**Crystals of space group P4/mmm that contain copper: calculated elastic constant C11 and elastic constant C44**

This table holds the elastic constant C11 and elastic constant C44 that I calculated for 12 crystals of space group P4/mmm that contain copper. The calculations were done with PET-OMat-S in UPET.

| crystal | C11 (GPa) | C44 (GPa) |
|---|---|---|
| Al3Cu2Ag | 146 | 14.3 |
| La2CuPd | 79 | 9.9 |
| Co2Cu2N | 291 | 64.4 |
| TiTaCu2 | 181 | 78.6 |
| Ti2CuRh | 152 | 61.2 |
| LiCdCu6 | 129 | 55.0 |
| Co5NiCu2 | 315 | 118.3 |
| Nb2Cu | 192 | 41.6 |
| Lu2Ga8Cu | 119 | 35.1 |
| MnCu3 | 157 | 82.9 |
| TiNbAl2Cu4 | 229 | 83.3 |
| CuRu7 | 424 | 126.7 |

On the whole, a higher elastic constant C11 goes with a higher elastic constant C44 in this table. Co2Cu2N and MnCu3 are an exception. Co2Cu2N has the higher elastic constant C11 (291 GPa against 157 GPa). Yet its elastic constant C44 is lower, at 64.4 GPa against 82.9 GPa.